Calculated values for point defects in crystals that contain niobium: defect formation energy and density of states near the Fermi level

The table that follows gives calculated values of defect formation energy and density of states near the Fermi level for 16 point defects in crystals that contain niobium. All calculations were run in VASP with PBE.

\begin{tabular}{lrrrr}
\hline
crystal & crystal structure & defect & defect formation energy (eV) & DOS within 0.4 eV of the Fermi level (states/eV per atom) \\
\hline
HfNbC2 & Pmmn & Hf vacancy, cell of 31 atoms & 6.71 & 0.3 \\
TaNbCN & P-6 & Nb vacancy (6-fold site), cell of 35 atoms & 6.58 & 0.4 \\
NbReSi4 & C2/m & Nb vacancy, cell of 35 atoms & 3.65 & 0.2 \\
TiTaNbC3 & P3m1 & N interstitial, cell of 25 atoms & 3.65 & 0.3 \\
NbV2N3 & P-6m2 & Nb vacancy, cell of 23 atoms & 3.33 & 0.4 \\
ZrNbN2 & P-3m1 & Zr vacancy, cell of 31 atoms & 2.91 & 0.3 \\
NbN & NiAs type & N vacancy, cell of 35 atoms & 2.72 & 0.3 \\
NbWSi4 & C2/m & W-on-Si antisite (next to 2 Nb, 5 Si and 3 W), cell of 36 atoms & 2.66 & 0.3 \\
NbReSi & P-62m & Si vacancy (9-fold site), cell of 26 atoms & 2.14 & 0.5 \\
NbMoN2 & P3m1 & N vacancy (site 1 of 4), cell of 31 atoms & 1.56 & 0.4 \\
Hf5Nb3N8 & P2/m & Nb-on-Hf antisite (site 2 of 3), cell of 32 atoms & 1.31 & 0.3 \\
Nb2InC & P6\_3/mmc & Nb-on-In antisite, cell of 32 atoms & 0.64 & 0.4 \\
ScNbB2 & Pmc2\_1 & Sc-on-Nb antisite, cell of 32 atoms & 0.52 & 0.5 \\
NbH2 & fluorite & H vacancy, cell of 23 atoms & 0.00 & 0.4 \\
Nb2W & P-3m1 & W-on-Nb antisite, +1\% biaxial strain in the (0001) plane, cell of 27 atoms & -0.11 & 0.9 \\
Nb4C3N & Fmm2 & N-on-C antisite (site 1 of 2), cell of 24 atoms & -2.08 & 0.6 \\
\hline
\end{tabular}

A higher density of states near the Fermi level generally goes along with a lower defect formation energy in this table. The tendency is not without exceptions. Thus the Nb vacancy in TaNbCN has a higher density of states near the Fermi level than the W-on-Si antisite in NbWSi4 (0.4 states/eV per atom against 0.3 states/eV per atom), yet its defect formation energy is higher: 6.58 eV compared with 2.66 eV. In the case of the Nb vacancy in NbV2N3 and the Nb-on-Hf antisite in Hf5Nb3N8, the trend fails as well. With 0.4 states/eV per atom, the density of states near the Fermi level of the Nb vacancy in NbV2N3 is higher than that of the Nb-on-Hf antisite in Hf5Nb3N8 (0.3 states/eV per atom), whereas the defect formation energy of the Nb vacancy in NbV2N3, at 3.33 eV, is higher than the 1.31 eV of the Nb-on-Hf antisite in Hf5Nb3N8. At the upper end of the defect formation energy values stands the Hf vacancy in HfNbC2 with 6.71 eV. The lower end is held by the N-on-C antisite in Nb4C3N, with -2.08 eV. All defects considered here are neutral. Their energies are given for atoms exchanged with the pure elements.